Calculated maximum gap near the Fermi level, distance to the site's neighbours and change in volume per atom for tantalum-doped crystals that contain oxygen

For 14 tantalum-doped crystals that contain oxygen, we calculated the maximum gap near the Fermi level, distance to the site's neighbours and change in volume per atom with PBEsol in the unnamed code, and the results are collected below.

```
crystal	crystal structure	defect	max. gap near the Fermi level (eV)	mean distance to neighbours (Å)	change in volume (%)
Y2O3	C2/m	Ta-doped, cell of 45 atoms	3.5	2.26	-0.986
Ba2ZrO4	I4/mmm	Ta-doped, cell of 35 atoms	2.8	2.01	-0.922
BaSrZr2O6	I-42m	Ta-doped, cell of 40 atoms	3.4	2.01	-0.663
ZrHf2TiO8	P-42m	Ta-doped, cell of 48 atoms	3.3	2.15	-0.559
SrHfO3	Pnma	Ta-doped, cell of 40 atoms	3.8	2.02	-0.545
LaYNb2O8	C2	Ta-doped, cell of 24 atoms	3.6	1.90	-0.055
MgSnO3	R-3	Ta-doped, cell of 40 atoms	2.7	2.01	0.731
TiSi2O6	C222	Ta-doped, cell of 36 atoms	3.4	1.90	0.800
CaTiO3	Pnma	Ta-doped, cell of 40 atoms	2.6	1.97	1.330
YVO4	I4_1/a	Ta-doped, cell of 24 atoms	2.8	1.86	1.572
WMoO6	P2_1	Ta-doped, cell of 32 atoms	1.4	1.98	1.831
GeO2	P4_2/mnm	Ta-doped, cell of 48 atoms	1.5	1.98	2.702
CaV2O6	C2/m	Ta-doped, cell of 27 atoms	2.8	1.93	2.736
Sr3V2O8	R-3m	Ta-doped, cell of 26 atoms	3.7	1.84	3.108
```

On the whole, crystals with a larger change in volume per atom have a smaller distance to the site's neighbours, though the trend is not strict. One exception is Ta-doped WMoO6 against Ta-doped LaYNb2O8: Ta-doped WMoO6 has the larger change in volume per atom (1.831 % against −0.055 %), yet its distance to the site's neighbours is larger, at 1.98 Å compared with 1.90 Å.